Crystals of space group P4/mmm and their effective hole mass and minimum direct gap

Below, 9 crystals of space group P4/mmm are listed together with their effective hole mass and minimum direct gap. All values were computed in FLEUR with PBEsol. All values refer to crystal structures that had been relaxed with PBE in an earlier step.

```
crystal,hole mass (mₑ),minimum direct gap (eV)
SrCdF4,2.094,3.940
RbSrIBr2,1.559,3.764
Cs3Tl2Cl5,2.317,3.582
LiAgBrCl,0.556,2.998
CsPbBr2Cl,0.183,1.711
LiCuCl2,0.869,1.664
Ti2SnPbO6,0.403,1.289
In2BrCl,0.253,1.021
YAlN2,0.180,0.318
```

A larger minimum direct gap is, for most entries, accompanied by a larger effective hole mass. This does not apply to every pair. CsPbBr2Cl has a larger minimum direct gap than Ti2SnPbO6 (1.711 eV and 1.289 eV) and nevertheless a smaller effective hole mass (0.183 mₑ and 0.403 mₑ). The minimum direct gap ranges from 0.318 eV for YAlN2 to 3.940 eV for SrCdF4.